The rows hold 6 crystals of space group P4_2/mnm. Their maximum zone-centre phonon frequency without LO shift, linear thermal expansion coefficient at 300 K, estimated Vickers hardness and lattice parameter a are calculated values, obtained with PBEsol in VASP.

```
crystal  max. phonon at Γ, no LO shift (cm⁻¹)  linear thermal expansion at 300 K (×10⁻⁶/K)  estimated Vickers hardness (GPa)  a (Å)
AlN                                    806.10                                            3                                15   5.29
GaN                                    728.41                                            4                                13   5.47
GaP                                    394.20                                            4                                 5   6.64
AlAs                                   373.56                                            3                                 4   6.90
InP                                    340.83                                            4                                 3   7.17
Ge                                     287.99                                            6                                 5   5.58
```

No crystal in the table exceeds AlN in estimated Vickers hardness, at 15 GPa. None falls below InP, at 3 GPa. Estimated Vickers hardness and lattice parameter a run in opposite directions, as a rule. A higher estimated Vickers hardness mostly comes with a smaller lattice parameter a.